The table below collects the calculated cohesive energy and bulk modulus of 12 crystals of three elements, obtained with LDA in the unnamed plane-wave code. Only the mean atomic mass was not calculated, since it follows directly from the formula.

```
crystal                     mean atomic mass (u)  cohesive energy (eV/atom)  bulk modulus (GPa)
CsHgBr3 (cubic perovskite)                   115                        2.6                  35
In3SbTe2 (Immm)                              120                        3.5                  56
MgO2H2 (P-3m1)                                12                        4.9                  69
RbCdF3 (cubic perovskite)                     51                        4.1                  75
CsCdF3 (cubic perovskite)                     60                        4.1                  76
LiGeN (P6_3mc)                                31                        4.6                  77
ZrGeTe (P4/nmm)                               97                        6.0                 104
ZrSiS (P4/nmm)                                50                        6.9                 148
TiOF2 (P4_2/mmc)                              25                        6.8                 157
NaNbO3 (Pm-3m)                                33                        7.0                 206
BaTaO3 (Pm-3m)                                73                        7.9                 211
HfSiO4 (I4_1/amd)                             45                        8.2                 244
```

Of the crystals listed, HfSiO4 has the highest bulk modulus, 244 GPa, and CsHgBr3 the lowest, 35 GPa. Crystals with a higher cohesive energy mostly have a higher bulk modulus as well. One exception is MgO2H2: its cohesive energy is higher than that of CsCdF3 (4.9 eV/atom against 4.1 eV/atom), yet its bulk modulus, 69 GPa, is lower than that of CsCdF3, 76 GPa. Among the 5 crystals that contain oxygen, the mean bulk modulus is 177 GPa, compared with 82 GPa for the remaining ones.